Computed transverse speed of sound, longitudinal speed of sound and shear modulus in crystals that contain lithium

Here are the transverse speed of sound, longitudinal speed of sound and shear modulus I got for 8 crystals that contain lithium. All values were calculated in the unnamed code with PBEsol.

| crystal | transverse speed of sound (km/s) | longitudinal speed of sound (km/s) | shear modulus (GPa) |
|---|---|---|---|
| LiInW2O6 (Fm-3m) | 3.430 | 6.58 | 95.44 |
| NaLi2Lu3Rh3Sb3 (Imm2) | 2.360 | 4.29 | 54.31 |
| Na2LiLu3Rh3Sb3 (Imm2) | 2.280 | 4.18 | 49.87 |
| LiScCo4Se8 (F-43m) | 2.110 | 4.49 | 25.75 |
| Li2YSbTe4 (P2/m) | 1.957 | 3.39 | 21.26 |
| BaLiAgGeSe4 (I-4) | 1.770 | 3.41 | 16.46 |
| LiAl3Ag2Te6 (P31m) | 1.705 | 3.57 | 16.48 |
| Li2In4Bi2Se3S (C2) | 1.540 | 3.01 | 13.27 |

The lowest shear modulus belonged to Li2In4Bi2Se3S (13.27 GPa) and the highest shear modulus to LiInW2O6 (95.44 GPa). Crystals with a higher transverse speed of sound mostly had a higher shear modulus as well.

BaLiAgGeSe4 and LiAl3Ag2Te6 did not fit this. The transverse speed of sound of BaLiAgGeSe4 was higher (1.770 km/s against 1.705 km/s), but its shear modulus was lower, 16.46 GPa against 16.48 GPa. The 3 crystals that contain selenium had a mean shear modulus of 18.49 GPa, against 47.47 GPa for the rest.